Change in volume per atom and distance to the site's neighbours of point defects in crystals that contain tin

The table lists the change in volume per atom and distance to the site's neighbours of 9 point defects in crystals that contain tin. We calculate all values with PBEsol in Quantum ESPRESSO 7.5.

| crystal | crystal structure | defect | change in volume (%) | mean distance to neighbours (Å) |
|---|---|---|---|---|
| Zn2GeSnO6 | R3 | Al-doped, cell of 40 atoms | 0.71 | 1.885 |
| SiGe2SnO8 | Cmm2 | 25% Ga | 1.11 | 1.979 |
| ZnCdSn2O6 | R3 | Ga-doped, cell of 40 atoms | −1.48 | 2.031 |
| Si2GeSn3N8 | Pm | 12.5% C | 1.57 | 2.046 |
| BaSrTiSnO6 | I-4 | Sb-doped, cell of 40 atoms | 2.43 | 2.057 |
| Cu2ZnSnS4 | I-4 | Na-doped, cell of 32 atoms | 1.93 | 2.573 |
| Sn | diamond | As-doped, cell of 32 atoms | −0.59 | 2.736 |
| SiGeSn2 | R3m | Bi-doped, cell of 28 atoms | 1.64 | 2.746 |
| Sn4PbTe4Se | I4/mmm | 25% Sb | −1.96 | 3.076 |

We find no clear connection between the change in volume per atom and the distance to the site's neighbours of these crystals. For the distance to the site's neighbours, we find a mean of 1.988 Å among the 4 crystals that contain oxygen and a mean of 2.635 Å among the others.